Here we look at 13 films that contain oxygen. For each one, the table gives the mean nearest-neighbour distance and surface energy as calculated with SevenNet-0 using SevenNet 0.13.0.

| crystal | crystal structure | film | mean nearest-neighbour distance (Å) | surface energy (J/m²) |
|---|---|---|---|---|
| BeO(10-10) | wurtzite | 11.7 Å | 1.6057 | 1.2 |
| ZrTiO4(100) | Pmn2_1 | 5.8 Å | 1.8556 | 0.3 |
| AlInCu2O4(11-20) | P-3m1 | 4.6 Å | 1.8680 | 0.8 |
| HfTiO4(100) | P-42_1m | 4.8 Å | 1.8708 | 0.8 |
| AlGaO3(0001) | R-3 | 8.8 Å | 1.8719 | 0.9 |
| NiWO4(001) | P2/c | 7.4 Å | 1.8847 | 1.1 |
| AlIn2Cu3O6(100) | C2/m | 21.1 Å | 1.9025 | 1.5 |
| GdGaO3(001) | C2/m | 5.8 Å | 1.9337 | 1.3 |
| SnO2(100) | P4_2/nmc | 7.2 Å | 2.0864 | 0.8 |
| Sr2ZrHfO6(100) | I4/m | 5.7 Å | 2.0976 | 0.9 |
| SrHfO3(100) | I4/mcm | 8.6 Å | 2.1238 | 1.2 |
| ZnO(001) | rock salt | 17.1 Å | 2.1527 | 0.6 |
| La2LuYO6(11-20) | P3m1 | 7.5 Å | 2.2097 | 0.9 |

A quick scan shows that the mean nearest-neighbour distance ranges from 1.6057 Å for BeO(10-10) up to 2.2097 Å for La2LuYO6(11-20). A first guess might be that surface energy and mean nearest-neighbour distance go together, but in this table they show no clear relation.